### Computed band gaps, crystals of space group I-4m2 that contain tellurium

For 10 crystals of space group I-4m2 that contain tellurium, the band gaps below were calculated with HSE06 in VASP. Structures: relaxed with PBE before the calculations reported here. Only the mean atomic mass is taken from the formula. The calculations do not supply it. Calculations of this kind do not show whether all of these crystals can be made, and some exist only on paper.

```
crystal     band gap (eV)  mean atomic mass (u)
Zn5TeSe2S2           2.04                    68
Zn5TeSe4             1.95                    77
Zn5Te3Se2            1.85                    87
ZnCd2Te3             1.53                   112
Cd5Te3Se2            1.25                   110
Cd5TeSe4             1.25                   101
Sc2GeTe4             0.85                    96
CdHg2Te2Se           0.21                   141
GeSb2Te4             0.00                   118
Hg5TeSe2S2           0.00                   135
```

Split the table: 4 crystals contain zinc, with a mean band gap of 1.84 eV. The others average 0.59 eV. As a tendency, the band gap is smaller where the mean atomic mass is higher. An exception: ZnCd2Te3 has a higher mean atomic mass than Sc2GeTe4 (112 u against 96 u), and still its band gap of 1.53 eV is larger than that of Sc2GeTe4, 0.85 eV.